Point defects in crystals that contain hafnium: calculated distance to the site's neighbours and change in volume per atom

Listed below are the calculated distance to the site's neighbours and change in volume per atom of 13 point defects in crystals that contain hafnium. The calculations were done with MACE-MPA-0 in MACE 0.3.16.

| crystal | crystal structure | defect | mean distance to neighbours (Å) | change in volume (%) |
|---|---|---|---|---|
| HfSiO4 | I4_1/amd | 25% Al | 1.758 | 1.51 |
| HfTi2NbO8 | Cmm2 | N-doped, cell of 24 atoms | 1.974 | 0.13 |
| BaHf2PbO6 | Pmm2 | 4.17% N | 2.106 | 0.28 |
| Hf5N4 | R-3m | C-doped, cell of 36 atoms | 2.254 | 0.22 |
| SrHfC3N6 | R3 | Sc-doped, cell of 44 atoms | 2.267 | -4.53 |
| Hf2TiC3 | Immm | 6.67% N | 2.294 | -0.56 |
| HfO2 | Pca2_1 | 6.25% Y | 2.294 | 1.60 |
| HfN | rock salt | 6.25% Cd | 2.337 | 0.85 |
| Zr2HfN3 | C2/m | 16.7% O | 2.397 | 1.17 |
| Hf2W2C3 | R-3m | P-doped, cell of 28 atoms | 2.399 | 2.73 |
| Zr2Hf2CN3 | R3m | S-doped, cell of 32 atoms | 2.455 | 2.37 |
| HfAlPd | half-Heusler | 25% Ag | 2.739 | 1.05 |
| ZrHfAl | Ima2 | 12.5% W | 3.193 | -2.31 |

We find no clear connection between the change in volume per atom and the distance to the site's neighbours for these crystals. If the table is split into the 4 crystals that contain oxygen and the others, the mean distance to the site's neighbours is 2.033 Å for the first group and 2.482 Å for the second. Of all entries, ZrHfAl with 12.5% W shows the largest distance to the site's neighbours, at 3.193 Å, while HfSiO4 with 25% Al shows the smallest distance to the site's neighbours, at 1.758 Å.